### Fluorine vacancies: outward shift of the neighbours, defect formation energy and maximum shift of a host atom

For 10 fluorine vacancies, the outward shift of the neighbours, defect formation energy and maximum shift of a host atom were calculated with SevenNet-0 using SevenNet 0.13.0, and the results are collected in the table below.

\begin{tabular}{lrrrrr}
\hline
crystal & crystal structure & defect & mean outward shift of neighbours (Å) & defect formation energy (eV) & max. shift of a host atom (Å) \\
\hline
NaAuF4 & I4/mcm & F vacancy, cell of 23 atoms & 0.1 & 2.29 & 0.2 \\
BaCuF4 & Cmc2\_1 & F vacancy (site 3 of 4), cell of 23 atoms & -0.1 & 2.52 & 0.5 \\
MgHgF4 & Cmmm & F vacancy (2-fold site), −0.8\% biaxial strain in the (100) plane, cell of 23 atoms & 0.2 & 2.86 & 0.3 \\
AgHF2 & R-3m & F vacancy, cell of 31 atoms & 0.0 & 3.41 & 0.5 \\
PbClF & P4/nmm & F vacancy, cell of 23 atoms & 0.1 & 3.80 & 0.2 \\
MgZn3F8 & Immm & F vacancy (site 1 of 3), cell of 35 atoms & 0.2 & 4.39 & 0.2 \\
KBe2BO3F2 & R32 & F vacancy, cell of 35 atoms & 0.5 & 4.94 & 0.5 \\
RbKMg2F6 & P4/mmm & F vacancy (site 1 of 3), cell of 29 atoms & 0.1 & 5.28 & 0.1 \\
Lu2YF9 & P-3m1 & F vacancy (site 1 of 5), cell of 35 atoms & -0.1 & 5.73 & 0.4 \\
SrCa2F6 & I4/mmm & F vacancy (10-fold site), cell of 35 atoms & 0.0 & 6.07 & 0.3 \\
\hline
\end{tabular}

In terms of defect formation energy, the F vacancy in SrCa2F6 (6.07 eV) and the F vacancy in NaAuF4 (2.29 eV) mark the two ends of the range. In this table the defect formation energy and the maximum shift of a host atom vary without any obvious connection to one another. The defects considered carry no charge. Their energies assume that atoms are exchanged with the pure elements.